Band gap, mean nearest-neighbour distance and density of crystals of space group I-4

We calculated band gap, mean nearest-neighbour distance and density for 17 crystals of space group I-4 with WC, using SIESTA, and put the results in the table below.

| crystal | band gap (eV) | mean nearest-neighbour distance (Å) | density (g/cm³) |
|---|---|---|---|
| LiAlGeO4 | 3.82 | 1.82 | 3.28 |
| ZrHf2TiO8 | 3.35 | 1.97 | 7.97 |
| Zr2HfTiO8 | 3.33 | 1.98 | 6.81 |
| ZnAu2SiS4 | 0.74 | 2.26 | 6.36 |
| MgCu2SnS4 | 0.35 | 2.33 | 4.01 |
| Ga2HgS4 | 1.71 | 2.35 | 4.93 |
| Si9Sn | 0.50 | 2.38 | 2.87 |
| GeSnSe4 | 0.95 | 2.44 | 4.79 |
| MgCdSi2As4 | 1.05 | 2.44 | 4.26 |
| Al2CuAuSe4 | 0.65 | 2.44 | 5.66 |
| Ga2HgSe4 | 0.95 | 2.49 | 5.99 |
| Cd2GePbAs4 | 0.00 | 2.55 | 6.02 |
| BaLiAgGeSe4 | 0.63 | 2.58 | 5.16 |
| MgHgSn2As4 | 0.00 | 2.64 | 5.55 |
| MgHgPb2As4 | 0.00 | 2.67 | 6.48 |
| GaInAg2Te4 | 0.19 | 2.71 | 5.88 |
| ZnCdSn2Sb4 | 0.00 | 2.73 | 5.61 |

Band gap and mean nearest-neighbour distance mostly pull in opposite directions in this table. One exception is Ga2HgSe4 against MgCu2SnS4: Ga2HgSe4 has the larger band gap (0.95 eV versus 0.35 eV), but its mean nearest-neighbour distance is larger, 2.49 Å versus 2.33 Å.